Here are 7 crystals that contain tantalum with their formation energy and electronic permittivity. These values come from r2SCAN calculations run in the unnamed plane-wave code.

\begin{tabular}{lrrr}
\hline
crystal & structure & formation energy (eV/atom) & electronic relative permittivity \\
\hline
BaCaScTaO6 & F-43m & -3.423 & 4.4 \\
TaZnCdN3 & C2/m & -0.380 & 9.8 \\
TaCu3SeS3 & R3m & -0.708 & 6.0 \\
LaTaO4 & Cmc2\_1 & -3.517 & 4.7 \\
KLiTa2O6 & Fm-3m & -2.848 & 4.8 \\
LiTaCu2Te4 & P-42m & -0.482 & 6.6 \\
LaMg2TaO6 & C2/m & -3.088 & 3.9 \\
\hline
\end{tabular}

Electronic permittivity and formation energy broadly move in the same direction in this set: a higher electronic permittivity tends to come with a higher formation energy. LaTaO4 and LaMg2TaO6 go against the trend. The electronic permittivity is higher for LaTaO4 (4.7 versus 3.9), but the formation energy of LaTaO4 (-3.517 eV/atom) is lower than that of LaMg2TaO6 (-3.088 eV/atom).